For 11 crystals of three elements, the transverse speed of sound and entropy at 298 K were calculated in UPET at the PET-OMAD-S level and are listed below.

| crystal | structure | transverse speed of sound (km/s) | entropy at 298 K (J/(K·mol of atoms)) |
|---|---|---|---|
| LuTi3H8 | Pm-3m | 2.453 | 11 |
| Ti4C3N | Pm-3m | 5.696 | 13 |
| MgTiO3 | R-3 | 4.721 | 15 |
| MgZn3O4 | Pm-3m | 3.753 | 21 |
| Al4AsP3 | P-4m2 | 3.874 | 23 |
| AlGa3P4 | P3m1 | 3.427 | 26 |
| NaLiSe | half-Heusler | 1.996 | 33 |
| BaMg2As2 | P-3m1 | 2.778 | 35 |
| BaClF | P4/nmm | 2.015 | 36 |
| KNa7Se4 | P-43m | 2.091 | 39 |
| Cu4I3Br | P-43m | 1.616 | 45 |

Transverse speed of sound and entropy at 298 K tend to move in opposite directions here, with some exceptions. Against the tendency, Al4AsP3 shows a higher transverse speed of sound than LuTi3H8 (3.874 km/s vs. 2.453 km/s), while its entropy at 298 K is higher (23 J/(K·mol of atoms) vs. 11 J/(K·mol of atoms)). At the top of the transverse speed of sound range sits Ti4C3N with 5.696 km/s. At the bottom is Cu4I3Br with 1.616 km/s. Mean transverse speed of sound: 4.290 km/s for the 3 crystals that contain titanium, 2.694 km/s for all others.